For 11 crystals of space group P-6m2 that contain oxygen we ran PBEsol calculations in Quantum ESPRESSO 7.5. The table shows the resulting mean nearest-neighbour distance and density.

| crystal | mean nearest-neighbour distance (Å) | density (g/cm³) |
|---|---|---|
| La4P2O3 | 2.539 | 5.789 |
| SrCaO2 | 2.450 | 4.421 |
| Nb4Sb2O | 2.387 | 8.188 |
| K2NbCuO4 | 2.082 | 4.039 |
| Li2ZrMoO4 | 2.061 | 5.626 |
| Y2GaInO6 | 2.057 | 5.795 |
| Na2NbCuO4 | 2.014 | 4.175 |
| Li2NbCuO4 | 1.957 | 4.294 |
| NaGa2CuO4 | 1.956 | 5.173 |
| Ga2CuAgO4 | 1.948 | 6.816 |
| ScGaCu2O4 | 1.883 | 5.413 |

We do not see any clear link between mean nearest-neighbour distance and density for these crystals. The density ranges from 4.039 g/cm³ for K2NbCuO4 up to 8.188 g/cm³ for Nb4Sb2O. Here is a clean group trend in density, decreasing at every step: Li2NbCuO4 4.294 g/cm³, Na2NbCuO4 4.175 g/cm³, K2NbCuO4 4.039 g/cm³. K2NbCuO4 and Y2GaInO6 have nearly the same mean nearest-neighbour distance (2.082 Å and 2.057 Å), but their density differs clearly: 4.039 g/cm³ against 5.795 g/cm³.